# Computed maximum gap near the Fermi level and substitution energy for point defects in crystals that contain niobium

For 13 point defects in crystals that contain niobium I have computed the maximum gap near the Fermi level and substitution energy with PBEsol, using Quantum ESPRESSO 7.5. The results are collected in the table below.

| crystal | crystal structure | defect | max. gap near the Fermi level (eV) | substitution energy (eV) |
|---|---|---|---|---|
| LiNbS3 | R-3 | Cd-doped, cell of 30 atoms | 0.7 | 1.376 |
| NbSi2BiO8 | I-4m2 | N-doped, cell of 36 atoms | 1.0 | 4.143 |
| Nb2O5 | Pbam | N-doped, cell of 28 atoms | 1.2 | 4.946 |
| TaNbO5 | Pm | Zr-doped, cell of 28 atoms | 1.8 | 0.795 |
| KNaTaNbO6 | Pmmm | Ti-doped, cell of 40 atoms | 1.8 | 1.329 |
| Nb4Ag2O11 | R3c | Cl-doped, cell of 34 atoms | 2.0 | 4.063 |
| Li2NbAsO6 | R3 | Mo-doped, cell of 40 atoms | 2.2 | 2.734 |
| LiNbO3 | R-3 | N-doped, cell of 40 atoms | 2.6 | 5.355 |
| LiNbZnO4 | P4_122 | Ta-doped, cell of 28 atoms | 3.0 | −0.594 |
| Li2TaNbO6 | R3 | Zn-doped, cell of 40 atoms | 3.2 | 2.951 |
| LaYNb2O8 | C2 | Ti-doped, cell of 24 atoms | 3.4 | 1.727 |
| YNbO4 | P2/c | Ca-doped, cell of 24 atoms | 3.5 | 4.085 |
| Sc2TaNbO8 | P2 | Hf-doped, cell of 24 atoms | 3.7 | 1.073 |

Of the crystals in the table, N-doped LiNbO3 has the highest substitution energy, 5.355 eV, and Ta-doped LiNbZnO4 the lowest, −0.594 eV. I have looked for a pattern linking maximum gap near the Fermi level and substitution energy in these data and found none that is clear. Each defect is taken as neutral, and atoms are exchanged with the pure elements when computing its energy.